The densities of states near the Fermi level shown for these 16 crystals that contain niobium are calculated values, obtained with r2SCAN+rVV10 in VASP. These calculations start from structures that had already been relaxed with PBEsol. One column stands apart: the mean atomic mass follows from the composition, not from the calculations.

```
crystal	structure	mean atomic mass (u)	DOS within 0.2 eV of the Fermi level (states/eV per atom)
TiNb2O6	P-3m1	37	0.93
Zr2NbO6	I4/mmm	41	0.52
Nb2V2WC5	R-3m	53	0.50
NbCrSi	P-62m	58	0.50
Ti4NbN5	Immm	35	0.42
Zr2TaNb2N5	R3m	62	0.40
NbWAsP3	Cm	74	0.38
TaNb2CN2	P3m1	68	0.38
NbMoN2	Pmm2	54	0.38
ZrTaNb2N4	R-3m	64	0.38
ZrHfNb2N4	P2/m	64	0.33
TiNbCN	R3m	42	0.33
HfNb4C2N3	R3m	62	0.31
NbWSi2Ge2	Cm	80	0.25
HfNb2MoN4	P2/m	65	0.25
NbPb2BiO6	P4/mmm	81	0.21
```

At the top stands TiNb2O6, whose density of states near the Fermi level of 0.93 states/eV per atom is the highest in the table. At the other end lies NbPb2BiO6, at 0.21 states/eV per atom. Where the mean atomic mass is higher, the density of states near the Fermi level is usually lower. One pair that goes against it is Zr2TaNb2N5 and TiNbCN. Although Zr2TaNb2N5 has the higher mean atomic mass, 62 u compared with 42 u, its density of states near the Fermi level of 0.40 states/eV per atom is higher than the 0.33 states/eV per atom of TiNbCN.